### Overview of change in volume per atom and substitution energy for niobium-doped crystals

The table below lists the change in volume per atom and substitution energy of 12 niobium-doped crystals, all calculated with PBEsol in the unnamed plane-wave code.

```
crystal     crystal structure                                                                defect  change in volume (%)  substitution energy (eV)
Hf4TiC5                  R-3m                                            Nb-doped, cell of 30 atoms                  -0.8                      0.45
W2B                    I4/mcm                                            Nb-doped, cell of 24 atoms                   0.6                     -0.43
Ti2CuAg                  P4mm                                            Nb-doped, cell of 32 atoms                   0.4                      0.46
TiCoSi                  P-62m                                            Nb-doped, cell of 27 atoms                   0.5                      0.48
Sc7P3                  P6_3mc                                            Nb-doped, cell of 40 atoms                  -0.7                      0.18
Ba4Ta2O9               P6_3/m                                            Nb-doped, cell of 30 atoms                  -0.1                      0.57
Ta3S5                      P1                                            Nb-doped, cell of 32 atoms                   0.2                     -0.17
Cu2ZnSnSe4                I-4                                            Nb-doped, cell of 40 atoms                   2.5                      1.29
Zr5Si3               P6_3/mcm                                            Nb-doped, cell of 32 atoms                  -0.8                      0.12
ReO3                   P6_322  Nb-doped, +1.5% biaxial strain in the (0001) plane, cell of 24 atoms                   1.4                     -2.98
Hf3SiO8                  Immm                                            Nb-doped, cell of 48 atoms                   2.2                      0.07
Ti2In5                 P4/mbm                                            Nb-doped, cell of 28 atoms                   0.1                      0.30
```

Looking at the 3 crystals that contain oxygen, their change in volume per atom averages 1.2 %. The other crystals average 0.2 %. There is no clear pattern linking the substitution energy to the change in volume per atom in this table.

The defect energies refer to neutral defects, with atoms taken from or given to the pure elements.